For 9 crystals of space group Cmmm that contain nitrogen, we calculated the formation energy, lattice parameter c and volume per atom with PBEsol, using CP2K. The results are collected in the table below. The column with the mean atomic mass needs no calculation, since the formula fixes it.

```
crystal  mean atomic mass (u)  formation energy (eV/atom)  c (Å)  volume per atom (Å³)
HfNb7N8                 58.81                      −1.359  3.102                10.648
HfW7N8                  98.59                      −0.330  2.848                10.208
V4CN3                   32.23                      −1.082  2.895                 8.566
Hf2TaN                 137.98                      −0.982  3.057                15.860
HfTa7N8                 97.32                      −1.324  3.090                10.471
Hf2NbN                 115.97                      −0.963  3.067                16.061
ZrHf2N                 115.55                      −1.154  3.173                17.222
Hf2TiN                 104.71                      −1.026  3.113                16.061
Ta4CN3                  97.23                      −1.116  3.096                10.534
```

The lattice parameter c ranges from 2.848 Å for HfW7N8 to 3.173 Å for ZrHf2N. The lattice parameter c and the volume per atom broadly follow each other in this table: where one is larger, the other is mostly larger. Compare HfNb7N8 and Hf2NbN: HfNb7N8 has a larger lattice parameter c, 3.102 Å against 3.067 Å, and still its volume per atom of 10.648 Å³ is smaller than the 16.061 Å³ of Hf2NbN. A further exception is HfTa7N8 compared with Hf2TaN. The lattice parameter c of HfTa7N8 is larger (3.090 Å versus 3.057 Å), while its volume per atom is smaller (10.471 Å³ versus 15.860 Å³). Compare HfNb7N8 (lattice parameter c 3.102 Å, volume per atom 10.648 Å³) with Hf2TiN (lattice parameter c 3.113 Å, volume per atom 16.061 Å³): close in the first, clearly apart in the second.